A comparison of net spin moment per atom, formation energy and volume per atom for crystals that contain strontium

For this report, the net spin moment per atom, formation energy and volume per atom of 9 crystals that contain strontium were calculated with PBE using VASP 6.6.1, and the results are collected in the following table. Unlike the other columns, the mean atomic mass was not calculated but taken from the formula of each crystal. It should be kept in mind that calculations of this kind do not show whether all of these crystals can actually be made, and some of them exist only on paper.

| crystal | structure | net moment per atom (μB) | mean atomic mass (u) | formation energy (eV/atom) | volume per atom (Å³) |
|---|---|---|---|---|---|
| Sr4Fe5P5 | Cmcm | 0.78 | 56.0 | -0.473 | 19.54 |
| SrFeRu2Sn6 | Cmcm | 0.12 | 105.8 | -0.202 | 23.13 |
| SrCaCrBiSe6 | F-43m | 0.25 | 86.2 | -0.604 | 28.48 |
| Sr2Cr3Ge2 | Pmma | 0.00 | 68.1 | -0.051 | 22.85 |
| Sr2MnPtO6 | P4/mmm | 0.32 | 52.1 | -1.780 | 12.32 |
| Sr3Ni2Au6Sn3 | C2/m | 0.00 | 137.0 | -0.499 | 22.60 |
| SrEuAl8 | Cmmm | 0.69 | 45.5 | -0.262 | 21.75 |
| Sr3Ni2As4 | C2/c | 0.00 | 75.5 | -0.591 | 25.45 |
| SrNi2Bi2 | P2_1/m | 0.00 | 124.6 | -0.290 | 23.12 |

In most cases, the crystals with a higher mean atomic mass are the ones whose net spin moment per atom is smaller, so the two properties tend to change in opposite directions. An example that breaks the trend is SrFeRu2Sn6, whose mean atomic mass of 105.8 u is higher than the 68.1 u of Sr2Cr3Ge2, but whose net spin moment per atom of 0.12 μB is larger than the 0.00 μB of Sr2Cr3Ge2. If the table is split into the 3 crystals that contain nickel and the others, the mean net spin moment per atom is 0.00 μB for the first group and 0.36 μB for the second.